Listed here are 11 films that contain nitrogen together with their electron affinity, minimum direct gap and ionisation energy, each obtained from a vdW-DF-cx calculation in SIESTA. Before these calculations, each structure was relaxed with PBEsol.

\begin{tabular}{lrrrrr}
\hline
crystal & crystal structure & film & electron affinity (eV) & minimum direct gap (eV) & ionisation energy (eV) \\
\hline
NbNO(010) & P2\_1/c & 5.0 Å & 2.151 & 1.029 & 3.17 \\
Sc2AlN3(010) & C2/c & 13.9 Å & 3.433 & 0.719 & 3.84 \\
ScInN2(010) & C2/m & 6.5 Å & 3.861 & 0.343 & 4.20 \\
B2PN(11-20) & R3m & 8.7 Å & 4.662 & 0.934 & 4.86 \\
Ga2PN(11-20) & R3m & 7.0 Å & 4.125 & 1.127 & 5.20 \\
InN(11-20) & wurtzite & 7.1 Å & 4.712 & 0.729 & 5.34 \\
Mg2Be4P3N(010) & Cm & 3.5 Å & 2.877 & 2.533 & 5.34 \\
GaN(10-10) & wurtzite & 5.5 Å & 3.725 & 2.130 & 5.74 \\
Si3N4(0001) & P6\_3/m & 4.4 Å & 4.618 & 1.310 & 5.83 \\
ZnGeN2(010) & Pna2\_1 & 16.0 Å & 4.169 & 1.751 & 5.92 \\
Ge2N2O(110) & Cmc2\_1 & 19.7 Å & 4.504 & 2.176 & 6.56 \\
\hline
\end{tabular}

- On the whole, the minimum direct gap follows the ionisation energy. Where the ionisation energy is higher, the minimum direct gap is usually larger too.
- Not every pair follows it, however. For ZnGeN2(010) the ionisation energy is 5.92 eV and for Mg2Be4P3N(010) it is 5.34 eV, so ZnGeN2(010) has the higher ionisation energy, but its minimum direct gap of 1.751 eV is smaller than the 2.533 eV found for Mg2Be4P3N(010).
- No crystal here exceeds Mg2Be4P3N(010) in minimum direct gap, and none falls below ScInN2(010), whose value of 0.343 eV compares with 2.533 eV for Mg2Be4P3N(010).